Table of Debye temperature, minimum optical phonon frequency and longitudinal speed of sound for crystals of space group R-3m

For each of 12 crystals of space group R-3m, the Debye temperature, minimum optical phonon frequency and longitudinal speed of sound were calculated with MACE-MPA-0 using MACE 0.3.16 and are given in the table below.

```
crystal     elastic Debye temperature (K)  min. optical phonon at Γ (cm⁻¹)  longitudinal speed of sound (km/s)
AgAsS2                             252.17                            -68.8                                 4.3
BaMgS2                             266.33                            103.9                                 4.6
CaLaPO                             323.08                             76.2                                 5.1
Ta2Co3Ag                           325.35                            -46.2                                 4.8
ZrMoN2                             442.88                           -128.3                                 6.3
ThB2C                              458.57                             81.4                                 6.0
Zr3Hf4N7                           501.34                             55.6                                 6.3
ZrGeO4                             525.57                           -133.1                                 7.1
Zr5Al2C3                           550.02                             63.8                                 7.2
ZrNbO4                             550.13                             98.1                                 7.7
AlGa2In2N5                         578.39                             60.2                                 6.9
Si5CN8                            1084.20                           -700.5                                11.7
```

The minimum optical phonon frequency is highest for BaMgS2, at 103.9 cm⁻¹, and lowest for Si5CN8, at -700.5 cm⁻¹. Sorting by minimum optical phonon frequency gives no clear ordering of the longitudinal speed of sound. Averaged over the 4 crystals that contain nitrogen, the minimum optical phonon frequency is -178.2 cm⁻¹. Over the remaining crystals it is 21.9 cm⁻¹.

Where the phonon table shows a negative frequency, read it as imaginary. Such a frequency shows that the structure is not stable in this form.